Table of mean nearest-neighbour distance and density for crystals that contain niobium

The table below lists the mean nearest-neighbour distance and density of 10 crystals that contain niobium. All values were calculated with MACE-MPA-0 in MACE.

```
crystal    structure  mean nearest-neighbour distance (Å)  density (g/cm³)
NbW7            Cmmm                                 2.75            17.61
TaNbCo4        P-3m1                                 2.51            11.01
TaNbC2          Imma                                 2.24            10.93
NbFe2       P6_3/mmc                                 2.54             8.49
Nb2VCN2        P-3m1                                 2.16             7.42
TiNbVN3         C2/m                                 2.07             6.67
YScTaNbO8         P2                                 1.98             5.87
TiNbSiC       P4/mmm                                 2.34             5.57
NbBO4       I4_1/amd                                 1.58             5.05
Zr2TiNbO8       C222                                 2.05             4.53
```

Crystals with a higher density tended to have a larger mean nearest-neighbour distance as well. This did not hold for Nb2VCN2 and TiNbSiC. The density of Nb2VCN2 was higher, 7.42 g/cm³ against 5.57 g/cm³, yet its mean nearest-neighbour distance was smaller, 2.16 Å against 2.34 Å.

These calculations did not show whether all of these crystals can actually be made, and some of them exist only on paper.